Density, mean nearest-neighbour distance and Fermi velocity of crystals that contain tungsten

Computed with PBEsol (GPAW 26.7.0): density, mean nearest-neighbour distance and Fermi velocity for 10 crystals that contain tungsten.

```
crystal   structure  density (g/cm³)  mean nearest-neighbour distance (Å)  mean Fermi velocity (×10⁵ m/s)
TaW          P4/mmm            17.89                                 2.69                            6.66
NbW3           Cmmm            16.66                                 2.73                            7.49
Ta2WMo         Immm            16.21                                 2.75                            5.96
TaNbW2         P4mm            16.14                                 2.76                            7.21
TiW2         I4/mmm            14.73                                 2.70                            4.45
Ru3W           Pmmm            14.49                                 2.67                            4.17
Ag3W     Cu3Au type            12.76                                 2.86                            1.74
WMoC2          Imm2            12.35                                 2.18                            5.45
TiWN2         P-6m2            11.19                                 2.13                            2.46
WSiC2         P-4m2             8.35                                 1.94                            4.08
```

NbW3 has the highest Fermi velocity (7.49 ×10⁵ m/s), Ag3W the lowest (1.74 ×10⁵ m/s). Crystals with a higher Fermi velocity mostly have a higher density too. WMoC2 and Ru3W go against this: WMoC2 has the higher Fermi velocity (5.45 ×10⁵ m/s vs 4.17 ×10⁵ m/s), yet its density is lower (12.35 g/cm³ vs 14.49 g/cm³). Split the table: the 3 crystals that contain tantalum average 6.61 ×10⁵ m/s in Fermi velocity, the others 4.26 ×10⁵ m/s.